**Calculated effective hole mass and band gap for crystals of space group P3m1**

We used GPAW with GLLB-SC to calculate the effective hole mass and band gap of 16 crystals of space group P3m1. The table shows what came out. For the crystal structures we relied on a previous relaxation done with PBE+D3(BJ).

| crystal | hole mass (mₑ) | band gap (eV) |
|---|---|---|
| W4SeS7 | 0.847 | 1.2 |
| Zr2Se3S | 0.311 | 0.8 |
| Cd2BrCl3 | 1.188 | 5.0 |
| ZrPCl | 1.272 | 3.0 |
| Hf2TiSe3S3 | 0.252 | 0.5 |
| Mo2SeS3 | 0.793 | 1.1 |
| HgPb2I6 | 0.933 | 1.9 |
| MgPbSeS | 0.470 | 0.9 |
| CdPbSeS | 0.388 | 0.4 |
| ZrHfSeS3 | 0.367 | 1.2 |
| Sn2Se3S | 0.762 | 1.2 |
| Zr3TiSe4S4 | 0.349 | 0.7 |
| W2SeS3 | 0.695 | 1.3 |
| ZrTiS4 | 0.677 | 0.9 |
| ZrPtS4 | 0.976 | 1.0 |
| TiSnS4 | 0.818 | 1.0 |

The largest effective hole mass we found belongs to ZrPCl, at 1.272 mₑ. The smallest belongs to Hf2TiSe3S3, at 0.252 mₑ. Crystals with a larger effective hole mass mostly also have a larger band gap. One case that goes against this is ZrPtS4 compared with W2SeS3. With an effective hole mass of 0.976 mₑ against 0.695 mₑ, ZrPtS4 has the larger effective hole mass, but its band gap of 1.0 eV is smaller than the 1.3 eV of W2SeS3. TiSnS4 compared with ZrHfSeS3 does not follow the tendency either. With 0.818 mₑ against 0.367 mₑ, TiSnS4 has the larger effective hole mass, yet TiSnS4 has a band gap of 1.0 eV, which is smaller than the 1.2 eV we got for ZrHfSeS3. We split the table into the 13 crystals that contain sulfur and the others. The mean effective hole mass is 0.593 mₑ for the first group and 1.131 mₑ for the second.